Elastic constant C44, minimum optical phonon frequency and elastic constant C33 across crystals of space group P4/nmm

This table holds elastic constant C44, minimum optical phonon frequency and elastic constant C33 for 12 crystals of space group P4/nmm. The values come from PET-OMAD-S calculations in UPET 0.3.1.

| crystal | C44 (GPa) | min. optical phonon at Γ (cm⁻¹) | C33 (GPa) |
|---|---|---|---|
| TaRuN | 132 | 61.9 | 420.4 |
| YInN2 | 111 | 102.4 | 310.0 |
| TaSiAs | 99 | 103.4 | 311.1 |
| ZrAg | 73 | 127.4 | 155.3 |
| HfCd | 62 | 74.3 | 129.9 |
| TaNb | 20 | 97.1 | 197.1 |
| NaGaSi | 18 | 88.5 | 52.5 |
| LiAl2Hg2 | 13 | 19.6 | 110.7 |
| LiAl2Ag2 | 13 | 38.9 | 112.8 |
| BaICl | 11 | 48.0 | 48.0 |
| NaCdSb | 11 | 46.6 | 46.1 |
| CaZn2Ge2 | 9 | 33.0 | 132.8 |

The elastic constant C33 is highest for TaRuN (420.4 GPa) and lowest for NaCdSb (46.1 GPa). Where the elastic constant C33 is higher, the elastic constant C44 is mostly higher as well. CaZn2Ge2 runs against this: its elastic constant C33 is higher than that of NaGaSi (132.8 GPa against 52.5 GPa), but its elastic constant C44 is lower (9 GPa against 18 GPa). Averaged over the 3 crystals that contain tantalum, the elastic constant C33 is 309.5 GPa. The remaining crystals average 122.0 GPa.